Results for crystals that contain copper: density, formation energy and mean nearest-neighbour distance

Calculated density, formation energy and mean nearest-neighbour distance for 9 crystals that contain copper are tabulated here. Method: PBE, program: VASP 6.6.1.

| crystal | structure | density (g/cm³) | formation energy (eV/atom) | mean nearest-neighbour distance (Å) |
|---|---|---|---|---|
| Rb3K3Cu2O2 | P-4m2 | 2.66 | -0.40 | 2.95 |
| Al8Cu3Ir | C2 | 5.45 | -0.30 | 2.52 |
| Al2CoCu2 | Imm2 | 6.24 | -0.15 | 2.48 |
| Mg4Cu3AuSn4 | P-43m | 6.32 | -0.25 | 2.71 |
| CuSnO2 | Pm | 6.50 | -0.85 | 2.04 |
| ZnGaCuSb2 | Pmmm | 6.65 | 0.18 | 2.73 |
| CoCuSb4 | Fdd2 | 7.62 | -0.05 | 2.55 |
| Al3In3Co2CuAu | Pm | 7.65 | -0.15 | 2.53 |
| Cu3Ir | R-3m | 12.35 | 0.05 | 2.58 |

ZnGaCuSb2 has the highest formation energy (0.18 eV/atom), CuSnO2 the lowest (-0.85 eV/atom). In most cases a higher density comes with a higher formation energy. The comparison between CuSnO2 and Al8Cu3Ir breaks the pattern. The density is 6.50 g/cm³ for CuSnO2 and 5.45 g/cm³ for Al8Cu3Ir, but the formation energy of CuSnO2, -0.85 eV/atom, is lower than the -0.30 eV/atom found for Al8Cu3Ir.